For 7 crystals that contain iridium, the minimum direct gap and mean nearest-neighbour distance were calculated with LDA using SIESTA 5.4.2, and the results are given below.

| crystal | minimum direct gap (eV) | mean nearest-neighbour distance (Å) |
|---|---|---|
| Zr2AuIrSn2 (R3m) | 1.474 | 2.6881 |
| TaIrO4 (P2_1/c) | 0.733 | 1.9994 |
| IrAs2 (P2_1/c) | 1.080 | 2.4363 |
| TiIr2WO8 (Cmm2) | 0.668 | 1.9131 |
| ZrIrSb (half-Heusler) | 1.863 | 2.7130 |
| HfIrSb (half-Heusler) | 1.123 | 2.6992 |
| Ti4CoIr3Sb4 (P-43m) | 0.859 | 2.5541 |

As a tendency, the minimum direct gap increases with the mean nearest-neighbour distance, so crystals with a larger mean nearest-neighbour distance mostly show a larger minimum direct gap. HfIrSb and Zr2AuIrSn2 break the pattern. The mean nearest-neighbour distance is 2.6992 Å for HfIrSb and 2.6881 Å for Zr2AuIrSn2, yet the minimum direct gap of HfIrSb, 1.123 eV, is smaller than the 1.474 eV of Zr2AuIrSn2. With a mean nearest-neighbour distance of 2.7130 Å, ZrIrSb is very close to HfIrSb (2.6992 Å), but its minimum direct gap of 1.863 eV differs clearly from the 1.123 eV of HfIrSb. ZrIrSb has the largest mean nearest-neighbour distance in the table, 2.7130 Å, and TiIr2WO8 has the smallest, 1.9131 Å.